Listed below are 9 crystals that contain carbon. Their density and volume per atom were calculated in VASP 6.6.1 with rSCAN. Mean atomic mass: from the formula, not from the calculations.

```
crystal   structure  mean atomic mass (u)  density (g/cm³)  volume per atom (Å³)
MgC2         I4/mmm                 16.11            2.206                 12.13
MgB2C2        P-3m1                 13.99            3.175                  7.32
Si6SnC        P-42m                 37.40            3.324                 18.69
Ca3TeC        Pm-3m                 51.97            3.426                 25.19
BaSnCO         P3m1                 71.01            5.733                 20.57
YC2          P6/mmm                 37.64            5.796                 10.78
Tl2CO3     P6_3/mcm                 78.13            7.830                 16.57
GdNi2B2C     I4/mmm                 51.38            7.868                 10.84
ZrHfCN         P3m1                 73.93            9.735                 12.61
```

The highest density belongs to ZrHfCN at 9.735 g/cm³, the lowest density to MgC2 at 2.206 g/cm³. Where density is higher, mean atomic mass is mostly higher as well. YC2 and Ca3TeC go against this. YC2 has the higher density (5.796 g/cm³ against 3.426 g/cm³) but a lower mean atomic mass (37.64 u against 51.97 u). Ca3TeC has heavier atoms than YC2 yet is less dense. The reason is the volume per atom, 25.19 Å³ against 10.78 Å³. The same holds for GdNi2B2C against BaSnCO, where the density is higher for GdNi2B2C (7.868 g/cm³ against 5.733 g/cm³) while the mean atomic mass is lower (51.38 u against 71.01 u). BaSnCO is less dense than GdNi2B2C despite its heavier atoms, because they take up more room: 20.57 Å³ per atom against 10.84 Å³. The density of BaSnCO (5.733 g/cm³) is close to that of YC2 (5.796 g/cm³), while their mean atomic mass differs clearly, 71.01 u against 37.64 u.